## Computed volume per atom and density of states near the Fermi level of selected crystals of space group P3m1

Below are the volume per atom and density of states near the Fermi level of 15 crystals of space group P3m1, each obtained from a PBEsol calculation in GPAW 26.7.0.

| crystal | volume per atom (Å³) | DOS within 0.2 eV of the Fermi level (states/eV per atom) |
|---|---|---|
| HfTiRuN3 | 10.08 | 0.4 |
| Co5CuAg2 | 12.27 | 0.8 |
| NbMoSiC | 12.93 | 0.7 |
| Rh3Ru7 | 13.41 | 1.0 |
| ZrTa2SiC4 | 13.46 | 0.6 |
| Pt7Rh3 | 14.73 | 1.9 |
| TaNbAs2 | 18.06 | 1.2 |
| Cu4TeSeS2 | 19.18 | 0.7 |
| AgAuPdSn | 20.31 | 0.5 |
| SiSnPbC | 21.51 | 0.3 |
| InAu | 22.34 | 0.4 |
| Si3Ge2Sn | 23.14 | 0.1 |
| Mg5In3 | 23.18 | 0.4 |
| Ge5Sn3 | 27.12 | 0.2 |
| In2BiP | 30.99 | 0.1 |

- In most cases, the density of states near the Fermi level is lower where the volume per atom is larger.
- TaNbAs2 runs against this: its volume per atom is larger than that of HfTiRuN3 (18.06 Å³ against 10.08 Å³), yet its density of states near the Fermi level is higher (1.2 states/eV per atom against 0.4 states/eV per atom).
- Likewise, Pt7Rh3 has a larger volume per atom than Co5CuAg2 (14.73 Å³, 12.27 Å³), and still its density of states near the Fermi level of 1.9 states/eV per atom is higher than the 0.8 states/eV per atom found for Co5CuAg2.